Table of formation energy and volume per atom: crystals that contain vanadium

This table holds calculated formation energy and volume per atom for 12 crystals that contain vanadium. The calculations were done in UPET at the PET-OMat-S level. The mean atomic mass is given by the formula of each crystal and was not computed.

```json
[
  {"crystal": "VTlSnC", "structure": "P3m1", "mean atomic mass (u)": 97, "formation energy (eV/atom)": 0.94, "volume per atom (Å³)": 21.143},
  {"crystal": "VWSb2", "structure": "P-3m1", "mean atomic mass (u)": 120, "formation energy (eV/atom)": 0.37, "volume per atom (Å³)": 21.460},
  {"crystal": "V3Pd3Pt2Ge2", "structure": "P3m1", "mean atomic mass (u)": 101, "formation energy (eV/atom)": -0.04, "volume per atom (Å³)": 17.282},
  {"crystal": "VZn3", "structure": "Cu3Au type", "mean atomic mass (u)": 62, "formation energy (eV/atom)": -0.05, "volume per atom (Å³)": 14.021},
  {"crystal": "V3Ni2", "structure": "I4/mmm", "mean atomic mass (u)": 54, "formation energy (eV/atom)": -0.15, "volume per atom (Å³)": 12.188},
  {"crystal": "Nb3V3Ru2", "structure": "R3m", "mean atomic mass (u)": 79, "formation energy (eV/atom)": -0.18, "volume per atom (Å³)": 15.297},
  {"crystal": "VCo8Si2Ge", "structure": "Pm", "mean atomic mass (u)": 54, "formation energy (eV/atom)": -0.30, "volume per atom (Å³)": 11.008},
  {"crystal": "NbV2WSi8", "structure": "Pmmm", "mean atomic mass (u)": 50, "formation energy (eV/atom)": -0.39, "volume per atom (Å³)": 13.583},
  {"crystal": "ZrTiV2Si4", "structure": "Pmm2", "mean atomic mass (u)": 44, "formation energy (eV/atom)": -0.42, "volume per atom (Å³)": 15.023},
  {"crystal": "V2N3", "structure": "P-3m1", "mean atomic mass (u)": 29, "formation energy (eV/atom)": -0.85, "volume per atom (Å³)": 8.548},
  {"crystal": "NbVN2", "structure": "Pmm2", "mean atomic mass (u)": 43, "formation energy (eV/atom)": -1.12, "volume per atom (Å³)": 9.918},
  {"crystal": "TaNb2VN4", "structure": "Pmm2", "mean atomic mass (u)": 59, "formation energy (eV/atom)": -1.15, "volume per atom (Å³)": 10.494}
]
```

If one sorts the crystals by formation energy, the volume per atom mostly increases along with it: a higher formation energy tends to come with a larger volume per atom. One exception is V3Ni2. Its formation energy is higher than that of ZrTiV2Si4 (−0.15 eV/atom against −0.42 eV/atom), and still its volume per atom, at 12.188 Å³, is smaller than that of ZrTiV2Si4, at 15.023 Å³. Likewise, VZn3 does not follow the tendency when set beside Nb3V3Ru2. Although VZn3 has a higher formation energy than Nb3V3Ru2 (−0.05 eV/atom and −0.18 eV/atom), its volume per atom is smaller, at 14.021 Å³ against 15.297 Å³ for Nb3V3Ru2. No crystal in the table exceeds the volume per atom of VWSb2, which is 21.460 Å³, and none falls below that of V2N3, which is 8.548 Å³. If we separate the 3 crystals that contain nitrogen from the rest, their mean volume per atom is 9.653 Å³, against 15.667 Å³ for the rest.